Poisson's ratio, mean nearest-neighbour distance and bulk modulus in a set of crystals of space group R-3

The table covers 11 crystals of space group R-3. Its columns give the Poisson's ratio, mean nearest-neighbour distance and bulk modulus, computed with MACE-MPA-0 in MACE. One column is different: the mean atomic mass is taken from the formula, not from the calculations.

| crystal | mean atomic mass (u) | Poisson's ratio | mean nearest-neighbour distance (Å) | bulk modulus (GPa) |
|---|---|---|---|---|
| AlIn3O6 | 46.74 | 0.3211 | 2.0482 | 167.19 |
| TaAg2AsO6 | 56.76 | 0.3073 | 2.0127 | 181.04 |
| ZrCdO3 | 50.33 | 0.3678 | 2.1159 | 133.26 |
| LaCu3S3 | 60.82 | 0.2930 | 2.4298 | 65.80 |
| La2AlBiO6 | 60.98 | 0.3700 | 2.0767 | 128.65 |
| YAlO3 | 32.78 | 0.3198 | 1.9861 | 169.82 |
| Li16Ta2P8O | 27.29 | 0.2366 | 2.3460 | 47.80 |
| CaLa2MnO6 | 46.88 | 0.3562 | 2.0623 | 125.35 |
| Na2TaNbO6 | 41.58 | 0.3258 | 2.0865 | 133.59 |
| GaInS3 | 56.14 | 0.3757 | 2.4642 | 79.06 |
| Ge | 72.63 | 0.2945 | 2.5048 | 65.79 |

On the whole, a crystal with a larger mean nearest-neighbour distance has a lower bulk modulus. This is a tendency, not a law. Compare ZrCdO3 and CaLa2MnO6. ZrCdO3 has the larger mean nearest-neighbour distance, 2.1159 Å against 2.0623 Å. But its bulk modulus, 133.26 GPa, is higher than the 125.35 GPa of CaLa2MnO6.